### Table of density, Debye temperature and bulk modulus for crystals of space group R-3m that contain arsenic

For 7 crystals of space group R-3m that contain arsenic, I ran PET-OMat-S calculations in UPET and collected the density, Debye temperature and bulk modulus in the table below.

\begin{tabular}{lrrr}
\hline
crystal & density (g/cm³) & elastic Debye temperature (K) & bulk modulus (GPa) \\
\hline
Rh4SnAs & 9.7 & 265 & 164.59 \\
BaHfAs2 & 7.2 & 252 & 64.86 \\
HgAsSe2 & 7.5 & 147 & 52.49 \\
Mg6SbAs3 & 3.2 & 326 & 44.89 \\
Na3Ag3As2 & 4.7 & 166 & 29.56 \\
Na4HgAs2 & 3.6 & 192 & 20.83 \\
K4CdAs2 & 2.5 & 164 & 13.98 \\
\hline
\end{tabular}

Of all entries, Rh4SnAs has the highest bulk modulus (164.59 GPa), while the bulk modulus of K4CdAs2 is lowest (13.98 GPa). There is a tendency for the bulk modulus to be higher where the density is higher. HgAsSe2 and BaHfAs2 go against this: the density of HgAsSe2 is higher (7.5 g/cm³ against 7.2 g/cm³), yet its bulk modulus is lower (52.49 GPa against 64.86 GPa).